Calculations with LDA in GPAW gave the minimum direct gap and Debye temperature of 7 crystals that contain indium, which are collected in this table.

| crystal | minimum direct gap (eV) | elastic Debye temperature (K) |
|---|---|---|
| ScAlInN3 (P3m1) | 2.2 | 717 |
| InAsO4 (I4_1/a) | 1.7 | 449 |
| AlGa2InS6 (R3) | 1.2 | 368 |
| GaInP2 (P3m1) | 0.6 | 352 |
| GaInAsP (R3m) | 0.3 | 317 |
| In3AsP2 (Imm2) | 0.3 | 282 |
| AlGaIn2Sb4 (P-42m) | 0.1 | 232 |

The calculated Debye temperature was highest for ScAlInN3 (717 K) and lowest for AlGaIn2Sb4 (232 K). Where the minimum direct gap was larger, the Debye temperature was usually higher too. The 4 crystals that contain gallium had a mean Debye temperature of 317 K, the others one of 483 K.